### Computed values of outward shift of the neighbours, maximum shift of a host atom and density of states near the Fermi level for point defects in crystals that contain lanthanum

The table lists the outward shift of the neighbours, maximum shift of a host atom and density of states near the Fermi level of 10 point defects in crystals that contain lanthanum, as calculated with PBE in VASP.

| crystal | crystal structure | defect | mean outward shift of neighbours (Å) | max. shift of a host atom (Å) | DOS within 0.4 eV of the Fermi level (states/eV per atom) |
|---|---|---|---|---|---|
| LaScH4 | R-3m | H vacancy (4-fold site), cell of 23 atoms | 0.05 | 0.1 | 0.4 |
| LaRu2P2 | I4/mmm | P vacancy, cell of 24 atoms | 0.05 | 0.1 | 0.6 |
| LaZn2 | cubic Laves | Zn vacancy, cell of 23 atoms | 0.07 | 0.1 | 0.7 |
| Ca3LaSi8 | P-4m2 | Si vacancy (site 1 of 4), cell of 23 atoms | -0.11 | 0.2 | 0.3 |
| LaMgAlAu | F-43m | La-on-Al antisite, cell of 32 atoms | 0.15 | 0.2 | 0.5 |
| Li2LaAl | Heusler | Li vacancy, cell of 31 atoms | -0.06 | 0.2 | 0.5 |
| LaY3Al8 | P-4m2 | Y vacancy (next to 12 Al and 4 Y), cell of 23 atoms | -0.01 | 0.2 | 0.5 |
| La2Au3Sb | Pmm2 | Sb vacancy, +1% biaxial strain in the (001) plane, cell of 23 atoms | -0.24 | 0.3 | 0.6 |
| LaMnSi | P4/nmm | Mn vacancy, cell of 23 atoms | -0.25 | 0.4 | 0.9 |
| LaSb2As3 | P-6m2 | As vacancy (next to 3 La and 3 Sb), cell of 23 atoms | -0.05 | 0.4 | 0.5 |

The density of states near the Fermi level is highest for the Mn vacancy in LaMnSi, at 0.9 states/eV per atom, and lowest for the Si vacancy in Ca3LaSi8, at 0.3 states/eV per atom. No clear connection between the maximum shift of a host atom and the density of states near the Fermi level can be seen among these crystals.